Listed are 17 films that contain titanium with their density of states near the Fermi level and work function, as calculated with PBE in VASP. Before these calculations, the structures were relaxed with PBEsol.

\begin{tabular}{lrrrr}
\hline
crystal & crystal structure & film & DOS within 0.2 eV of the Fermi level (states/eV per atom) & work function (eV) \\
\hline
TiN(110) & rock salt & 10.4 Å & 0.46 & 3.119 \\
Ti3Be2Ga(10-10) & P-3m1 & 14.6 Å & 0.99 & 3.532 \\
Ti5Al3Cu2(110) & – & 10 Å, Cu at the surface & 1.06 & 3.553 \\
YTiGe(100) & P4/nmm & 10.0 Å & 1.29 & 3.585 \\
TiSi(010) & Cmmm & 12.3 Å & 0.69 & 3.593 \\
Ba2TiNbS6(10-10) & P-3m1 & 17.5 Å & 0.11 & 3.683 \\
TiAg(110) & P4/nmm & 8.1 Å & 1.15 & 3.952 \\
Ti2SiGe(010) & C2/m & 3.6 Å & 1.13 & 4.090 \\
TiAl2Ag(110) & P4/mmm & 8.1 Å & 0.68 & 4.266 \\
TiAl(110) & Pmmm & 9.5 Å & 1.14 & 4.283 \\
TiAl3(100) & I4/mmm & 7.6 Å & 0.74 & 4.350 \\
ZrTiSi4(010) & Amm2 & 9.0 Å & 0.50 & 4.370 \\
TiSiGe(010) & C2/c & 4.2 Å & 0.77 & 4.486 \\
Ti2ZnSi(110) & Pmmm & 8.9 Å & 1.02 & 4.489 \\
TiNbSi4(010) & Amm2 & 7.0 Å & 0.51 & 4.540 \\
TiIrSi2(010) & P2\_1/m & 6.0 Å & 0.70 & 4.625 \\
TiPt3(111) & Cu3Au type & 9.0 Å & 0.49 & 5.234 \\
\hline
\end{tabular}

Of the crystals listed, TiPt3(111) has the largest work function (5.234 eV) and TiN(110) the smallest work function (3.119 eV). No consistent connection between density of states near the Fermi level and work function appears in the table. The density of states near the Fermi level of TiSi(010) (0.69 states/eV per atom) is close to that of TiIrSi2(010) (0.70 states/eV per atom), while the work function is 3.593 eV and 4.625 eV respectively.